# Calculated minimum direct gaps for crystals of space group R3m

Using GPAW 26.7.0 at the LDA level, we calculated the minimum direct gaps of 9 crystals of space group R3m. The values are listed below. Structural relaxation was done beforehand, with PBE+D3(BJ). No calculation was needed for the mean atomic mass, which is obtained from the formula.

| crystal | minimum direct gap (eV) | mean atomic mass (u) |
|---|---|---|
| AlGaO3 | 1.90 | 28.94 |
| MoS2 | 1.78 | 53.36 |
| CdSnS2 | 0.66 | 73.81 |
| W4SeS7 | 1.56 | 86.56 |
| SbAsTe2S | 0.32 | 96.79 |
| In2PI | 1.14 | 96.88 |
| BiSbTeSe2 | 0.26 | 123.26 |
| BiSbTe2Se | 0.22 | 132.98 |
| Bi2Te2S | 0.51 | 141.04 |

If the crystals are compared in pairs, the one with the larger minimum direct gap usually has the lower mean atomic mass. Bi2Te2S and BiSbTeSe2 go against this tendency. The minimum direct gap is larger for Bi2Te2S (0.51 eV) than for BiSbTeSe2 (0.26 eV), whereas the mean atomic mass of Bi2Te2S, 141.04 u, is higher than that of BiSbTeSe2, 123.26 u. Of the crystals in the table, 4 contain tellurium. Their mean minimum direct gap is 0.33 eV, whereas that of the rest is 1.41 eV. AlGaO3 has the largest minimum direct gap in the table, at 1.90 eV, whereas the smallest minimum direct gap belongs to BiSbTe2Se, at 0.22 eV.